Calculated with GFN1-xTB in tblite, the density and mean nearest-neighbour distance of 17 crystals that contain gallium are collected in the table below. The column for mean atomic mass follows from each formula and is not an output of the calculations.

```
crystal,density (g/cm³),mean nearest-neighbour distance (Å),mean atomic mass (u)
Ga5As2P2N (R3m),4.505,2.33,57.44
GaIn2As2P5 (R3m),4.453,2.39,60.41
Al5GaSbAs3P2 (Cm),3.805,2.40,51.09
Al3GaAs2P2 (Pmm2),3.450,2.40,45.31
AlGaAsP3 (P3m1),3.212,2.40,44.09
Al2GaP3 (Cm),2.756,2.40,36.10
Al3Ga2InP6 (Pm),3.217,2.41,43.42
Al2Ga3InAs4P2 (Cm),4.443,2.41,61.63
Al5GaAs6 (P31m),4.108,2.42,54.51
Al2Ga2SbAs2P (Amm2),4.378,2.42,62.00
Ga2AsP (R3m),4.398,2.45,61.34
Al2Ga2SbAs3 (Cmm2),4.688,2.46,67.49
Ga7As6P (R3m),4.828,2.48,69.18
GaIn6As6N (R3m),5.620,2.52,87.30
GaIn2As3 (P3m1),5.557,2.55,87.35
GaInP2 (Pmmn),5.380,2.60,61.62
GaAlAs2 (P4/mmm),5.709,2.61,61.64
```

Mean nearest-neighbour distance ranges from 2.33 Å for Ga5As2P2N up to 2.61 Å for GaAlAs2. By and large, mean atomic mass increases along with mean nearest-neighbour distance across these crystals. Compare Al3Ga2InP6 with GaIn2As2P5. The mean nearest-neighbour distance of Al3Ga2InP6 is larger (2.41 Å against 2.39 Å), yet its mean atomic mass (43.42 u) is lower than that of GaIn2As2P5 (60.41 u).

Not all of these crystals are known to be makeable. Calculations of this kind do not settle the question, and some exist only on paper.